**Young's modulus and mean nearest-neighbour distance calculated for crystals that contain lanthanum**

The following table gives Young's modulus and mean nearest-neighbour distance for 11 crystals that contain lanthanum. The values were obtained with SevenNet-0, as implemented in SevenNet. The mean atomic mass is derived from the composition and does not depend on the calculations.

| crystal | structure | Young's modulus (GPa) | mean nearest-neighbour distance (Å) | mean atomic mass (u) |
|---|---|---|---|---|
| LaY | P3m1 | 13 | 3.62 | 114 |
| LaAs | zinc blende | 25 | 2.94 | 107 |
| La2LuY3O9 | P3m1 | 74 | 2.32 | 58 |
| La3LuO6 | R-3 | 111 | 2.29 | 69 |
| La2ScInO6 | P2_1/c | 156 | 2.19 | 53 |
| BaLaNi2O6 | P4/mmm | 136 | 2.12 | 49 |
| La2AlBiO6 | R-3 | 90 | 2.09 | 61 |
| La2AlRuO6 | Fm-3m | 129 | 2.07 | 50 |
| La2Ti3MnO10 | I-4m2 | 149 | 2.00 | 40 |
| La2BC3 | Amm2 | 76 | 1.77 | 54 |
| LaYP2O8 | I-4m2 | 112 | 1.70 | 35 |

The Young's modulus ranges from 13 GPa for LaY to 156 GPa for La2ScInO6. Crystals with a higher Young's modulus mostly have a lower mean atomic mass. The tendency fails for La2ScInO6 and LaYP2O8. Although La2ScInO6 has the higher Young's modulus, 156 GPa against 112 GPa, its mean atomic mass of 53 u is higher than the 35 u of LaYP2O8. A mean Young's modulus of 120 GPa is found for the 8 crystals that contain oxygen, against 38 GPa for the remaining ones. The Young's modulus hardly distinguishes La3LuO6 from LaYP2O8, at 111 GPa and 112 GPa. The mean atomic mass, at 69 u and 35 u, does.